## Maximum atomic spin moment and gap between filled and empty levels for point defects in crystals that contain selenium

We calculated the maximum atomic spin moment and gap between filled and empty levels of 14 point defects in crystals that contain selenium with HSEsol, using VASP. The values are collected below. Structures come from an earlier relaxation with PBE+D3(BJ).

```
crystal       crystal structure                                                                                         defect  max. spin moment of an atom (μB)  gap between filled and empty levels (eV)
Al2Se2BrCl                 Pmm2  Al vacancy (next to 2 Cl and 4 Se), −1.2% biaxial strain in the (001) plane, cell of 23 atoms                              0.28                                      0.67
W3MoTe4Se4                   Cm                                                              Se interstitial, cell of 25 atoms                              0.00                                      0.00
Sn2SeS3                    P3m1                             As-doped, +1% biaxial strain in the (0001) plane, cell of 24 atoms                              0.24                                      0.20
MoSe2                  P6_3/mmc                             Fe-doped, −3% biaxial strain in the (0001) plane, cell of 24 atoms                              3.00                                      0.38
SiSeS                      Pban                                                                     As-doped, cell of 48 atoms                              0.35                                      1.46
Sb2SeSI2                 Pmn2_1                                                                     Si-doped, cell of 24 atoms                              0.23                                      0.88
SnSeS                      P3m1                           Sb-doped, −1.2% biaxial strain in the (0001) plane, cell of 27 atoms                              0.21                                      0.11
Al4SeS3                    P3m1                                                                      P-doped, cell of 32 atoms                              0.24                                      0.29
W2Mo2TeSe7                 P3m1                                                    Mo vacancy (next to 6 Se), cell of 35 atoms                              0.00                                      0.00
Al2SeS                    P-6m2                                                                      I-doped, cell of 72 atoms                              0.01                                      0.10
Cu3BiSe2ClO8               Pmmn                                                     Cu vacancy (site 1 of 2), cell of 29 atoms                              0.72                                      1.07
Ga3In5Se5S3                  Cm                                              Se-on-In antisite (site 5 of 5), cell of 32 atoms                              0.37                                      1.11
Mo2TeSe2S                  P3m1                                                     Se vacancy (site 1 of 2), cell of 23 atoms                              0.01                                      0.36
Mo4SeS7                    P3m1                                                                                       3.57% Br                              0.31                                      0.00
```

Crystals with a larger gap between filled and empty levels mostly have a larger maximum atomic spin moment as well. The tendency does not hold for the Se vacancy in Mo2TeSe2S and Mo4SeS7 with 3.57% Br. With a gap between filled and empty levels of 0.36 eV against 0.00 eV, the Se vacancy in Mo2TeSe2S still has a maximum atomic spin moment of 0.01 μB, which is smaller than the 0.31 μB of Mo4SeS7 with 3.57% Br. Crystals that contain molybdenum (5 of them) average 0.15 eV in gap between filled and empty levels, compared with 0.65 eV for the remaining entries.